## Density of states near the Fermi level and Fermi velocity of crystals of two elements

For 10 crystals of two elements I computed the density of states near the Fermi level and Fermi velocity with PW91. The calculations were carried out in Elk 10.4.9, and the table summarizes the results. Before these calculations, I had relaxed all structures with r2SCAN.

| crystal | structure | DOS within 0.2 eV of the Fermi level (states/eV per atom) | mean Fermi velocity (×10⁵ m/s) |
|---|---|---|---|
| Y2B | R-3m | 1.744 | 1.67 |
| GdAg | CsCl type | 1.234 | 3.20 |
| Y2Si | R-3m | 1.141 | 2.41 |
| LaAg | CsCl type | 1.073 | 4.48 |
| Y2C | R-3m | 0.929 | 2.16 |
| ScAg | CsCl type | 0.849 | 4.31 |
| SnPb | P4/mmm | 0.608 | 11.81 |
| Ag2Pb | antifluorite | 0.407 | 10.09 |
| CuAu | P4/mmm | 0.307 | 10.99 |
| CdAg | CsCl type | 0.251 | 15.62 |

The Fermi velocity and the density of states near the Fermi level broadly run against each other in this table. A higher Fermi velocity usually comes with a lower density of states near the Fermi level. This does not hold for GdAg and Y2C. Although GdAg has the higher Fermi velocity (3.20 ×10⁵ m/s against 2.16 ×10⁵ m/s), its density of states near the Fermi level (1.234 states/eV per atom) is higher than that of Y2C (0.929 states/eV per atom). The mean Fermi velocity is 2.08 ×10⁵ m/s among the 3 crystals that contain yttrium and 8.64 ×10⁵ m/s among those that do not. The calculated Fermi velocity is lowest for Y2B, with 1.67 ×10⁵ m/s, and highest for CdAg, with 15.62 ×10⁵ m/s.